## Formation energy, density and volume per atom in a set of crystals of space group Amm2

Here are 8 crystals of space group Amm2. The columns show formation energy, density and volume per atom. These are calculated values. The method is LDA, and the program is CP2K 2026.2.

| crystal | formation energy (eV/atom) | density (g/cm³) | volume per atom (Å³) |
|---|---|---|---|
| AlCuTe2 | −0.0901 | 5.926 | 24.218 |
| AlBSb2 | 0.6622 | 5.384 | 21.690 |
| AlCuSe2 | −0.3668 | 5.313 | 19.414 |
| Al2In2BiP3 | −0.2257 | 4.907 | 24.766 |
| AlB5As6 | 0.4996 | 3.946 | 18.604 |
| InFeH2S4 | −0.4428 | 3.918 | 15.942 |
| AlCuS2 | −0.6310 | 3.864 | 16.613 |
| Al4P3N | −0.6992 | 2.607 | 17.108 |

The density and the volume per atom tend to rise together. A higher density usually comes with a larger volume per atom. Some crystals may not follow. Not every pair fits. AlBSb2 has the higher density, 5.384 g/cm³ compared with 4.907 g/cm³ for Al2In2BiP3. Its volume per atom, 21.690 Å³, is smaller than the 24.766 Å³ of Al2In2BiP3.

A further exception follows. For InFeH2S4, the density is 3.918 g/cm³. For Al4P3N, it is 2.607 g/cm³. So InFeH2S4 has the higher density. But the volume per atom of InFeH2S4 is smaller, at 15.942 Å³ against 17.108 Å³ for Al4P3N. Density in g/cm³ equals 1.6605 times the mean atomic mass over the volume per atom. The mass is in u. The volume is in Å³.